Summary of mean nearest-neighbour distance and density for crystals that contain gallium

This memo collects calculated mean nearest-neighbour distance and density for 13 crystals that contain gallium. The calculations were run with SevenNet-l3i5 in SevenNet. The mean atomic mass column follows from the chemical formula and does not depend on the calculations.

| crystal | mean nearest-neighbour distance (Å) | density (g/cm³) | mean atomic mass (u) |
|---|---|---|---|
| LiGaO2 (P4_12_12) | 1.885 | 3.86 | 27.2 |
| MgZrGaRu (F-43m) | 2.823 | 6.86 | 71.6 |
| ScAlGa2N4 (Pm) | 1.943 | 4.57 | 33.4 |
| GaCuSeS (Cc) | 2.339 | 4.88 | 61.1 |
| AlGa2InSb2As2 (Cm) | 2.566 | 4.96 | 84.3 |
| Ga2TeSeS (Cc) | 2.416 | 4.37 | 75.6 |
| Ga7As5P2 (R3m) | 2.436 | 4.81 | 66.0 |
| Zn4Ga2O7 (P6_3/mmc) | 1.984 | 5.60 | 39.5 |
| GaNiCuPd (F-43m) | 2.571 | 9.47 | 74.6 |
| LiGaO2 (I4_1/amd) | 1.987 | 4.95 | 27.2 |
| Al2Ga3P5 (R3m) | 2.377 | 3.34 | 41.8 |
| GaAgO2 (Cmmm) | 1.997 | 5.71 | 52.4 |
| Al2GaInN4 (I-4) | 1.948 | 5.07 | 36.8 |

Of the crystals in the table, MgZrGaRu has the largest mean nearest-neighbour distance, at 2.823 Å, and LiGaO2 (P4_12_12) has the smallest, at 1.885 Å. The mean atomic mass and the mean nearest-neighbour distance mostly move in the same direction. A crystal with a higher mean atomic mass usually also has a larger mean nearest-neighbour distance.

Comparing AlGa2InSb2As2 with MgZrGaRu shows an exception. The mean atomic mass of AlGa2InSb2As2 is higher (84.3 u against 71.6 u), while its mean nearest-neighbour distance is smaller (2.566 Å against 2.823 Å). A further exception appears for Al2GaInN4 and LiGaO2 (I4_1/amd). Although the mean atomic mass of Al2GaInN4 (36.8 u) is higher than that of LiGaO2 (I4_1/amd) (27.2 u), the mean nearest-neighbour distance of Al2GaInN4, 1.948 Å, is smaller than the 1.987 Å found for LiGaO2 (I4_1/amd).